This table collects the band gap, ionisation energy and mean nearest-neighbour distance of 10 films with (11-20) faces. Each value was calculated in the unnamed code with PBE.

| crystal | crystal structure | film | band gap (eV) | ionisation energy (eV) | mean nearest-neighbour distance (Å) |
|---|---|---|---|---|---|
| GdYSb2(11-20) | R-3m | 4.4 Å | 0.54 | 4.3 | 2.9844 |
| KYS2(11-20) | R-3m | 6.1 Å | 1.81 | 4.3 | 2.7829 |
| Al2Ga2Sb3As(11-20) | R3m | 4.3 Å | 1.37 | 5.1 | 2.5646 |
| Zn2Hg2TeSe2S(11-20) | R3m | 10.7 Å | 0.82 | 5.4 | 2.4901 |
| CdHgS2(11-20) | P3m1 | 6.3 Å | 1.64 | 6.0 | 2.4897 |
| Sc2SeC(11-20) | R3m | 11.4 Å | 1.07 | 3.5 | 2.2502 |
| Ga2AsN(11-20) | R3m | 3.6 Å | 1.90 | 5.4 | 2.0115 |
| ZnAlInO4(11-20) | R3m | 6.6 Å | 1.74 | 6.2 | 1.9166 |
| AlN(11-20) | P6_3/mmc | 8.3 Å | 1.98 | 4.8 | 1.8914 |
| LiNbO3(11-20) | R3c | 10.4 Å | 3.17 | 6.7 | 1.8827 |

A crystal with a larger mean nearest-neighbour distance usually has a smaller band gap, with some exceptions. One counterexample is KYS2(11-20), whose mean nearest-neighbour distance of 2.7829 Å is larger than that of Sc2SeC(11-20) (2.2502 Å). Its band gap of 1.81 eV is nevertheless larger than the 1.07 eV found for Sc2SeC(11-20).